**Crystals of space group R-3m: elastic constant C13, density, Young's modulus and mean nearest-neighbour distance**

In the table below, 20 crystals of space group R-3m are listed together with their elastic constant C13, density, Young's modulus and mean nearest-neighbour distance, which were calculated with PET-OMAD-S using UPET.

| crystal | C13 (GPa) | density (g/cm³) | Young's modulus (GPa) | mean nearest-neighbour distance (Å) |
|---|---|---|---|---|
| CsBiTe2 | 18.81 | 6.2 | 30.1 | 3.302 |
| YTlSe2 | 28.91 | 6.7 | 58.9 | 2.950 |
| GaInSb2 | 48.81 | 7.0 | 44.6 | 2.891 |
| Zn2TeSe | 51.83 | 6.8 | 69.9 | 2.697 |
| CaHgO2 | 52.48 | 6.7 | 73.9 | 2.055 |
| TaBiS2 | 62.80 | 9.7 | 92.7 | 2.669 |
| Zr5Al2C3 | 67.13 | 5.6 | 205.5 | 2.423 |
| Ag4Au | 87.05 | 12.5 | 106.0 | 2.857 |
| YScIn2N4 | 95.05 | 6.9 | 228.7 | 2.317 |
| Y2ScAlN4 | 96.49 | 5.3 | 269.2 | 2.255 |
| Zr2AlRh4Bi | 108.06 | 10.3 | 93.3 | 2.629 |
| Zr2AlRh4Pb | 115.55 | 10.4 | 78.0 | 2.636 |
| ScNbC2 | 119.25 | 5.8 | 373.8 | 2.237 |
| Ta2Nb3P5 | 143.23 | 8.3 | 179.6 | 2.476 |
| TaWGe2 | 167.57 | 12.4 | 94.7 | 2.560 |
| TaNbP2 | 168.78 | 8.8 | 150.6 | 2.509 |
| NbMo4 | 173.47 | 9.8 | 95.5 | 2.652 |
| HfVN2 | 193.30 | 10.7 | 356.2 | 2.136 |
| Nb3Ru2N5 | 197.13 | 9.1 | 315.6 | 2.129 |
| Zr2Nb3N5 | 220.64 | 8.0 | 326.9 | 2.214 |

ScNbC2 is found to have the highest Young's modulus in the table (373.8 GPa), while CsBiTe2 has the lowest (30.1 GPa). Crystals with a higher Young's modulus mostly have a smaller mean nearest-neighbour distance. Ta2Nb3P5 and CaHgO2 run against this tendency. Although Ta2Nb3P5 has the higher Young's modulus (179.6 GPa, compared with 73.9 GPa for CaHgO2), its mean nearest-neighbour distance of 2.476 Å is larger than the 2.055 Å of CaHgO2. For the 5 crystals that contain nitrogen, the mean Young's modulus is 299.3 GPa. For the remaining crystals it is 116.5 GPa.